Point defects in crystals that contain selenium compared by defect formation energy and gap between filled and empty levels

The table lists the defect formation energy and gap between filled and empty levels of 11 point defects in crystals that contain selenium, calculated with r2SCAN in GPAW.

```
crystal	crystal structure	defect	defect formation energy (eV)	gap between filled and empty levels (eV)
MgSe2O5	Pbcn	Mg interstitial, cell of 33 atoms	-1.7	3.0
ZrHfSe4	–	Hf-on-Zr antisite, sheet, cell of 24 atoms	0.1	1.0
GeSn2Te2Se	P3m1	Ge-on-Sn antisite (next to 6 Te), cell of 24 atoms	0.4	0.4
Li2Cu2TeSe	P4mm	Te-on-Se antisite, cell of 24 atoms	0.4	1.0
Cd4HgTe3Se2	Imm2	Hg-on-Cd antisite (site 2 of 4), cell of 30 atoms	0.8	0.5
Hf2Sn2SeS7	Cm	S vacancy (site 4 of 5), cell of 23 atoms	1.9	0.0
InCuSe2	P-4m2	Cu interstitial, cell of 33 atoms	1.9	0.0
Zn2HgSeS2	P3m1	Se vacancy (next to 1 Hg and 3 Zn), cell of 35 atoms	2.4	0.5
Pb6SeS5	P2/m	S vacancy (site 3 of 3), cell of 23 atoms	2.6	0.2
MgPb3Se4	R-3m	Pb interstitial, cell of 33 atoms	3.1	0.3
Mg5Te3Se2	C2/m	Te vacancy (site 2 of 2), cell of 39 atoms	3.6	0.0
```

In most cases, a crystal with a larger gap between filled and empty levels shows a lower defect formation energy. Compare the Pb interstitial in MgPb3Se4 with the S vacancy in Hf2Sn2SeS7: the gap between filled and empty levels is 0.3 eV for the Pb interstitial in MgPb3Se4 and 0.0 eV for the S vacancy in Hf2Sn2SeS7, while the defect formation energy is 3.1 eV and 1.9 eV. So the crystal with the larger gap between filled and empty levels here has the higher defect formation energy. The calculations treat the defects as neutral and take the pure elements as the source and sink of exchanged atoms.